Calculations with PBE, carried out in VASP, provide the distance to the site's neighbours and substitution energy of the 10 silver-doped crystals listed below.

| crystal | crystal structure | defect | mean distance to neighbours (Å) | substitution energy (eV) |
|---|---|---|---|---|
| CoNi3Si8 | Cmmm | Ag-doped, cell of 24 atoms | 2.52 | 3.4 |
| CdSe | zinc blende | Ag-doped, cell of 32 atoms | 2.64 | 1.7 |
| PdPtSi | half-Heusler | Ag-doped, cell of 24 atoms | 2.55 | 1.6 |
| Ca2Sn | Pnma | Ag-doped, cell of 24 atoms | 3.09 | 0.8 |
| SnPb5Se6 | P2/m | Ag-doped, cell of 24 atoms | 2.95 | 1.4 |
| Co3RhSi4 | R3 | Ag-doped, +1.6% biaxial strain in the (0001) plane, cell of 32 atoms | 2.66 | 3.2 |
| MnSe | NiAs type | Ag-doped, cell of 36 atoms | 2.78 | 1.0 |
| LaRu2Si2 | I4/mmm | Ag-doped, cell of 25 atoms | 2.54 | 1.5 |
| MgF2 | rutile | Ag-doped, +1.5% biaxial strain in the (001) plane, cell of 24 atoms | 2.22 | 7.8 |
| ZnTe | zinc blende | Ag-doped, cell of 32 atoms | 2.76 | 1.2 |

A tendency is apparent: where the substitution energy is higher, the distance to the site's neighbours is usually smaller. This does not hold for Ag-doped Co3RhSi4 and Ag-doped LaRu2Si2. The substitution energy is 3.2 eV for Ag-doped Co3RhSi4 and 1.5 eV for Ag-doped LaRu2Si2, whereas the distance to the site's neighbours is 2.66 Å for Ag-doped Co3RhSi4 and 2.54 Å for Ag-doped LaRu2Si2, so that the distance to the site's neighbours of Ag-doped Co3RhSi4 is larger.